### Computed band gaps for crystals of three elements

The table lists the band gaps of 15 crystals of three elements, calculated with rSCAN in GPAW. The crystal structures used here had previously been relaxed with PBE. The mean atomic mass is not a result of the calculations but follows directly from the chemical formula.

| crystal | structure | mean atomic mass (u) | band gap (eV) |
|---|---|---|---|
| CdFeO2 | Pmmm | 50 | 0.000 |
| Cd2TeS | R3m | 96 | 0.382 |
| In3SbP2 | P3m1 | 88 | 0.000 |
| K2BrCl | P4mm | 48 | 4.681 |
| Si5GeN8 | R-3m | 23 | 2.898 |
| Sc2AlN3 | P-3m1 | 26 | 0.801 |
| Sc2InN3 | P-3m1 | 41 | 1.430 |
| Au4Si3Ge3 | P-6m2 | 109 | 0.000 |
| GaCuTe2 | R-3m | 97 | 0.000 |
| Ta2WGe6 | C222 | 109 | 0.000 |
| InBN2 | P3m1 | 38 | 1.031 |
| AlIn3O6 | R3 | 47 | 2.140 |
| Al2SbP | Pmn2_1 | 52 | 0.792 |
| RbSnBr3 | cubic perovskite | 89 | 0.759 |
| V6GaSi | Pm-3 | 50 | 0.000 |

Band gap and mean atomic mass are negatively correlated in this set: crystals whose band gap is larger mostly have a lower mean atomic mass. This does not apply to every pair. K2BrCl has a larger band gap than Sc2AlN3 (4.681 eV and 0.801 eV) and nevertheless a higher mean atomic mass (48 u and 26 u).